For 11 crystals that contain oxygen, the minimum direct gap, effective hole mass and effective electron mass listed in the table are results of calculations carried out with GPAW 26.7.0 at the WC level. The geometries entering these calculations stem from an earlier relaxation with PBE. The mean atomic mass requires no calculation, since it is fixed by the formula of each crystal.

| crystal | structure | mean atomic mass (u) | minimum direct gap (eV) | hole mass (mₑ) | electron mass (mₑ) |
|---|---|---|---|---|---|
| NbBiO4 | Cmmm | 61 | 1.387 | 0.37 | 0.6 |
| BiSbO4 | Cmmm | 66 | 1.766 | 0.69 | 0.4 |
| LiBiO2 | P6_3/mmc | 62 | 2.209 | 1.72 | 0.4 |
| K2TaNbO6 | P4mm | 45 | 2.353 | 1.52 | 0.4 |
| HfAl2GeO6 | P4/mmm | 40 | 2.407 | 2.17 | 0.4 |
| AlGa3O6 | Cm | 33 | 2.410 | 3.36 | 0.3 |
| BiVO4 | I4_1/amd | 54 | 2.561 | 0.86 | 1.2 |
| LiTaNbAgO6 | C2 | 48 | 2.575 | 2.47 | 1.1 |
| Li2NbAsO6 | R-3 | 28 | 2.822 | 2.18 | 0.7 |
| LaLuAl2O6 | I-42m | 46 | 3.819 | 1.07 | 0.7 |
| ScAlO3 | Cc | 24 | 4.272 | 2.75 | 0.6 |

The largest effective hole mass in the set belongs to AlGa3O6 (3.36 mₑ), and the smallest to NbBiO4 (0.37 mₑ). Taken together, the entries show the effective hole mass falling as the mean atomic mass grows in most cases, so that a higher mean atomic mass mostly goes with a smaller effective hole mass. One pair that goes against it is LiBiO2 and BiVO4. Although LiBiO2 has the higher mean atomic mass, 62 u compared with 54 u, its effective hole mass of 1.72 mₑ is larger than the 0.86 mₑ of BiVO4. A mean effective hole mass of 0.91 mₑ is found for the 4 crystals that contain bismuth, whereas the others reach an average of 2.22 mₑ.